I ran PBE calculations in VASP for 17 crystals that contain vanadium and collected their formation energy, density and volume per atom in the table below.

| crystal | structure | formation energy (eV/atom) | density (g/cm³) | volume per atom (Å³) |
|---|---|---|---|---|
| VAl3O6 | R3 | -2.774 | 4.12 | 9.174 |
| VAlO4 | Cmmm | -2.519 | 4.12 | 9.545 |
| NbV2Mo2C5 | I4/mmm | -0.264 | 7.35 | 10.092 |
| VGaO4 | Cmmm | -1.995 | 4.98 | 10.265 |
| Nb2VC3 | Immm | -0.462 | 7.04 | 10.716 |
| ZrVN2 | Pmmm | -1.302 | 6.49 | 10.882 |
| Ta3VO8 | P2/m | -2.608 | 8.51 | 11.732 |
| VNiCu | Imm2 | -0.077 | 8.07 | 11.885 |
| Na2VF6 | P-31m | -2.865 | 2.92 | 13.318 |
| HfV3S4O4 | Cmmm | -1.607 | 5.09 | 14.237 |
| Ta2V3Si | P6_3/mmc | -0.340 | 10.18 | 14.762 |
| ZrHfTi4V2Si8 | Cmmm | -0.432 | 5.44 | 15.026 |
| TaNb2VSi4 | Pmm2 | -0.318 | 7.15 | 15.392 |
| ZrVSi2 | Pmmm | -0.339 | 5.28 | 15.586 |
| Zr3Ti4VSi8 | Pmm2 | -0.474 | 4.82 | 15.960 |
| V3Al3Bi2Sb | C2 | 0.124 | 7.83 | 18.232 |
| VAlO4 | P6_3mc | -2.676 | 1.83 | 21.475 |

On the whole, the formation energy is higher where the density is higher. One pair that does not fit is Ta3VO8 (density 8.51 g/cm³, formation energy -2.608 eV/atom) and ZrVSi2 (density 5.28 g/cm³, formation energy -0.339 eV/atom). The density of Ta3VO8 is higher, and still its formation energy is lower. Among the entries, 6 crystals contain oxygen. Their mean formation energy is -2.363 eV/atom, while the others average -0.614 eV/atom.